# Crystals that contain silicon: mean nearest-neighbour distance and formation energy

GPAW calculations with PBE+D3(BJ) gave the mean nearest-neighbour distance and formation energy of the 10 crystals that contain silicon in the table. Mean atomic masses come from the chemical formulas, not from the calculations.

| crystal | structure | mean atomic mass (u) | mean nearest-neighbour distance (Å) | formation energy (eV/atom) |
|---|---|---|---|---|
| Si4GeC7 | P-6 | 22 | 1.6751 | 0.441 |
| Si3GeC2O4 | C2 | 24 | 1.7361 | -1.323 |
| Si6GeC5 | P31m | 25 | 1.9372 | -0.022 |
| Si2AsP | Cm | 41 | 2.3055 | -0.095 |
| SrSi2 | P6/mmm | 48 | 2.6699 | -0.371 |
| SiSn3S8 | C2/m | 53 | 2.4408 | -0.568 |
| SiSn3S8 | P-3m1 | 53 | 2.5169 | -0.541 |
| SiSnSe4 | P-3m1 | 77 | 2.6025 | -0.316 |
| SiSn3Se8 | P-3m1 | 85 | 2.6661 | -0.333 |
| SiSn3Te8 | P-3m1 | 117 | 2.9577 | -0.093 |

The largest mean nearest-neighbour distance belongs to SiSn3Te8, at 2.9577 Å, and the smallest mean nearest-neighbour distance to Si4GeC7, at 1.6751 Å. In this table, a larger mean nearest-neighbour distance usually comes with a higher mean atomic mass. Not every pair fits. Although the mean nearest-neighbour distance of SrSi2 is larger than that of SiSnSe4 (2.6699 Å, 2.6025 Å), its mean atomic mass, 48 u, is lower than the 77 u of SiSnSe4. In the series SiSn3S8 (P-3m1) 2.5169 Å, SiSn3Se8 2.6661 Å, SiSn3Te8 2.9577 Å, where one element moves down its group, the mean nearest-neighbour distance rises at each step.